Listed below are 12 crystals that contain oxygen with their minimum direct gaps, as obtained from PBEsol calculations in SIESTA. The mean atomic mass listed in the table follows from the formula of each crystal rather than from the computed results.

| crystal | structure | mean atomic mass (u) | minimum direct gap (eV) |
|---|---|---|---|
| LaYTaNbO8 | P2 | 52.5 | 3.63 |
| HfTiO4 | P2_1/m | 48.4 | 3.60 |
| YTaNbAlO8 | P2 | 43.1 | 3.52 |
| MgO | wurtzite | 20.2 | 3.29 |
| NaNO2 | Imm2 | 17.2 | 2.51 |
| ScAlCO | P6_3mc | 25.0 | 2.32 |
| MgSnO2 | P2_1/m | 43.8 | 2.28 |
| ScAlO3 | P4/mbm | 24.0 | 2.18 |
| TaAgO3 | cubic perovskite | 67.4 | 2.08 |
| ZnGeO2 | Cmc2_1 | 42.5 | 2.04 |
| VInO4 | I4_1/a | 38.3 | 1.63 |
| BaSc2SnO6 | R32 | 44.2 | 1.31 |

Among the listed crystals, the minimum direct gap of LaYTaNbO8 is largest and that of BaSc2SnO6 is smallest, with 3.63 eV and 1.31 eV respectively. When the crystals are ordered by minimum direct gap, the values of the mean atomic mass show no clear trend. TaAgO3 and ZnGeO2 have nearly the same minimum direct gap (2.08 eV and 2.04 eV), but clearly different values of the mean atomic mass (67.4 u and 42.5 u). Of the crystals listed, 3 contain scandium. Their mean minimum direct gap is 1.94 eV, against 2.73 eV for the remaining entries.

Calculations like these leave open whether all of the crystals can be made, and some of them exist only on paper.